The elastic constant C33, formation energy, longitudinal speed of sound and Debye temperature given here for 16 crystals of space group I4/mmm are computed values. They come from SevenNet-l3i5 calculations carried out with SevenNet.

```
crystal    C33 (GPa)  formation energy (eV/atom)  longitudinal speed of sound (km/s)  elastic Debye temperature (K)
Mg3Cu2O5       215.1                     −1.7962                                 7.2                         589.44
YSc2N3         333.0                     −1.8075                                 8.4                         711.32
Ni4Ir5         329.1                      0.0267                                 4.8                         351.38
Ni2IrSi6       210.9                     −0.4249                                 5.6                         277.60
Cs2CdCl4        29.6                     −1.6811                                 2.5                         113.80
CoCu2          295.8                      0.0999                                 5.4                         360.60
HfTa2C3        608.6                     −0.7783                                 6.1                         504.39
YSc2InN4       310.5                     −1.2775                                 7.4                         591.78
Ba2Sr2P2O       87.3                     −1.5696                                 4.2                         247.40
PtRhIr2        397.1                      0.0075                                 4.7                         307.66
Co2Cu          240.5                      0.0379                                 5.7                         411.65
Ag3W           125.5                      0.8436                                 3.9                         226.44
Al6Co          114.4                     −0.2056                                 6.4                         383.89
Ni3Os          433.1                      0.1040                                 6.0                         413.62
Ni4Ru5         326.8                      0.1178                                 5.9                         377.51
NbPt8          294.5                     −0.3894                                 4.0                         223.37
```

Crystals with a higher longitudinal speed of sound tend to have a higher Debye temperature. The trend is not strict. The trend does not hold for Ni2IrSi6 and Ni4Ir5. Ni2IrSi6 has a higher longitudinal speed of sound than Ni4Ir5 (5.6 km/s and 4.8 km/s). Its Debye temperature of 277.60 K is still lower than the 351.38 K of Ni4Ir5. The tendency also fails for Al6Co compared with Ni3Os. The longitudinal speed of sound is 6.4 km/s for Al6Co and 6.0 km/s for Ni3Os, so Al6Co has the higher longitudinal speed of sound. The Debye temperature is 383.89 K for Al6Co and 413.62 K for Ni3Os, so that of Al6Co is lower. The Debye temperature of YSc2N3 is the highest in this set, at 711.32 K. At the other end, Cs2CdCl4 has a Debye temperature of 113.80 K.